### Table of minimum direct gap and ionisation energy: films with (11-20) faces

The minimum direct gap and ionisation energy below were calculated for 15 films with (11-20) faces with HSEsol, using the unnamed plane-wave code. Structures were relaxed beforehand with PBEsol.

| crystal | crystal structure | film | minimum direct gap (eV) | ionisation energy (eV) |
|---|---|---|---|---|
| Mg2Zn2CdS5(11-20) | R3m | 7.9 Å | 3.534 | 6.8 |
| MgZn3O4(11-20) | R3m | 8.1 Å | 3.176 | 6.8 |
| Zn3Hg2S5(11-20) | R3m | 7.8 Å | 2.404 | 6.5 |
| GaAlN2(11-20) | R3m | 9.4 Å | 3.395 | 6.5 |
| Al4SbAsP2(11-20) | R3m | 4.0 Å | 2.605 | 6.1 |
| GaAlP2(11-20) | R3m | 7.7 Å | 2.347 | 6.1 |
| InAgO2(11-20) | R-3m | 4.9 Å | 1.786 | 5.8 |
| In2TlP3(11-20) | P3m1 | 8.4 Å | 1.571 | 5.6 |
| AlInSbAs(11-20) | P3m1 | 6.5 Å | 1.613 | 5.5 |
| Mg3ZnO4(11-20) | R-3m | 4.5 Å | 2.103 | 5.2 |
| Al3InSb3As(11-20) | R3m | 8.7 Å | 0.995 | 5.0 |
| InAlN2(11-20) | R-3m | 6.2 Å | 0.356 | 5.0 |
| Pb5TeSeS3(11-20) | R3m | 6.4 Å | 1.167 | 4.8 |
| Lu2Tl5Bi3Te10(11-20) | – | 11 Å, Lu at the surface | 1.120 | 4.8 |
| Y3AlN4(11-20) | R-3m | 5.0 Å | 0.902 | 3.4 |

By and large, the crystals with the higher ionisation energy are also those with the larger minimum direct gap. In2TlP3(11-20) and Mg3ZnO4(11-20) break the pattern. The ionisation energy of In2TlP3(11-20) is higher (5.6 eV against 5.2 eV), but its minimum direct gap is smaller (1.571 eV against 2.103 eV). The 4 entries that contain zinc average 6.3 eV in ionisation energy, against 5.3 eV for all other entries.